## Calculated surface energy, mean nearest-neighbour distance and work function of films with (010) faces that contain tin

This table gathers surface energy, mean nearest-neighbour distance and work function for 8 films with (010) faces that contain tin. All of them came from PBEsol calculations run in the unnamed plane-wave code.

```
crystal,crystal structure,film,surface energy (J/m²),mean nearest-neighbour distance (Å),work function (eV)
AuSn2Sb2(010),Aea2,19.7 Å,0.254,2.769,4.236
HgSnPb2(010),Cm,6.8 Å,0.334,3.013,3.832
CuAuSn8(010),C222,11.6 Å,0.429,2.734,4.084
CuAg2Sn(010),Pm,6.9 Å,0.845,2.735,4.568
Ni3Sn3Bi(010),Cm,4.1 Å,1.012,2.524,4.357
PdSnS(010),Pca2_1,18.3 Å,1.074,2.449,4.144
IrSnSe(010),P2_1/c,9.5 Å,1.272,2.469,4.534
GeSn2N4(010),P2_1/m,5.0 Å,1.760,1.901,5.734
```

No crystal in the table exceeded the mean nearest-neighbour distance of HgSnPb2(010), which came to 3.013 Å, and none fell below the 1.901 Å of GeSn2N4(010). The surface energy and the mean nearest-neighbour distance tended to move in opposite directions in this table. A counterexample came from HgSnPb2(010) and AuSn2Sb2(010): with 0.334 J/m² the surface energy of HgSnPb2(010) was higher than the 0.254 J/m² of AuSn2Sb2(010), but its mean nearest-neighbour distance of 3.013 Å was larger than 2.769 Å.